# Calculated surface energy, electron affinity and band gap for films that contain indium

The surface energy, electron affinity and band gap of 14 films that contain indium are tabulated below. I obtained them from calculations with PBEsol, carried out in VASP.

```
crystal             crystal structure    film  surface energy (J/m²)  electron affinity (eV)  band gap (eV)
AlGaIn4N6(010)                     Cm  10.2 Å                    1.6                   4.546          0.722
InN(110)                  zinc blende   7.1 Å                    1.4                   4.710          0.648
ScInO3(11-20)                     R3m   5.1 Å                    1.3                   4.050          1.939
Ga4InAs5(100)                     I-4  13.7 Å                    0.9                   4.249          0.719
AlInAsP(010)                       Pm  14.3 Å                    0.7                   4.401          0.841
Ga2In3As3P2(11-20)                R3m   6.2 Å                    0.7                   4.719          0.366
Al2InAs3(11-20)                  P3m1   4.1 Å                    0.6                   3.739          1.748
InBSbP(11-20)                    P3m1   7.8 Å                    0.5                   3.997          0.757
In2PBr(100)                    Pmn2_1   6.2 Å                    0.4                   4.363          0.311
RbInS2(110)                     I-42d   7.8 Å                    0.4                   2.768          2.065
GaInSbN(11-20)                    R3m   3.9 Å                    0.3                   3.648          1.456
AlGaInBiSb4(100)                  I-4  12.8 Å                    0.3                   4.308          0.570
CsInO2(11-20)                P6_3/mmc   3.4 Å                    0.2                   2.046          2.340
In2IBr(010)                      Amm2   9.3 Å                    0.2                   3.658          1.343
```

A close match in electron affinity does not mean a close match in surface energy. ScInO3(11-20) (4.050 eV) and InBSbP(11-20) (3.997 eV) show this, with surface energies of 1.3 J/m² and 0.5 J/m². In general, a larger electron affinity goes with a higher surface energy in this set, with some exceptions.

Not every crystal fits. Compared with Al2InAs3(11-20), AlGaInBiSb4(100) has a larger electron affinity (4.308 eV versus 3.739 eV) but a lower surface energy (0.3 J/m² versus 0.6 J/m²). In2PBr(100) and ScInO3(11-20) are a second exception: In2PBr(100) has the larger electron affinity (4.363 eV against 4.050 eV), yet its surface energy of 0.4 J/m² is lower than the 1.3 J/m² of ScInO3(11-20). I split the table into the 3 crystals that contain nitrogen and the remainder. The mean surface energy is 1.1 J/m² in the first group and 0.6 J/m² in the second.